## Table of density of states near the Fermi level and volume per atom for crystals that contain gallium

We list 7 crystals that contain gallium in the table below. Each row shows the density of states near the Fermi level and volume per atom of one crystal. These values were computed with PBE in VASP 6.6.1.

```
crystal            DOS within 0.2 eV of the Fermi level (states/eV per atom)  volume per atom (Å³)
Ga5Sb4N (Imm2)                                                          0.10                 25.51
Cr4AlGaC2 (P-6m2)                                                       0.84                 11.11
Ga2BSbP2 (P3m1)                                                         0.14                 20.40
ScGa2Mo (Pmm2)                                                          0.73                 17.40
CaZrGa2Si2 (Imm2)                                                       0.26                 19.09
BaGa4Ag3 (P4/mmm)                                                       0.49                 22.86
GaInSbN (Pmm2)                                                          0.31                 21.79
```

The volume per atom ranges from 11.11 Å³ for Cr4AlGaC2 to 25.51 Å³ for Ga5Sb4N. Crystals with a larger volume per atom mostly have a lower density of states near the Fermi level. BaGa4Ag3 and Ga2BSbP2 go against this tendency. The volume per atom of BaGa4Ag3 is larger, at 22.86 Å³ against 20.40 Å³. Yet its density of states near the Fermi level is higher, at 0.49 states/eV per atom against 0.14 states/eV per atom.